# Summary of longitudinal speed of sound, Poisson's ratio and Debye temperature in crystals of space group Fm-3m that contain silicon

Below are longitudinal speed of sound, Poisson's ratio and Debye temperature of 10 crystals of space group Fm-3m that contain silicon, all computed with PBEsol using VASP.

```
crystal    longitudinal speed of sound (km/s)  Poisson's ratio  elastic Debye temperature (K)
Cs2SiF6                                  2.71             0.34                         167.81
Ca6SiGeO2                                6.68             0.17                         503.83
Cr3Si                                    7.24             0.32                         551.80
Ca6SiSnO2                                6.32             0.17                         470.73
K2SiF6                                   3.66             0.29                         269.41
TiSiPb2O6                                6.33             0.27                         526.62
Rb2SiF6                                  3.05             0.31                         208.98
Tl2SiF6                                  2.32             0.38                         132.73
Ca2SiGeO6                                9.22             0.23                         845.35
Sr2SiGeO6                                8.07             0.21                         735.50
```

Where the Debye temperature is higher, the longitudinal speed of sound is usually higher too. This does not hold for TiSiPb2O6 and Ca6SiGeO2. Although TiSiPb2O6 has the higher Debye temperature (526.62 K against 503.83 K), its longitudinal speed of sound of 6.33 km/s is lower than the 6.68 km/s of Ca6SiGeO2.

The 4 crystals that contain fluorine have a mean Debye temperature of 194.73 K, the others one of 605.64 K. The series K2SiF6 269.41 K, Rb2SiF6 208.98 K, Cs2SiF6 167.81 K shows a Debye temperature that falls at every step down the group.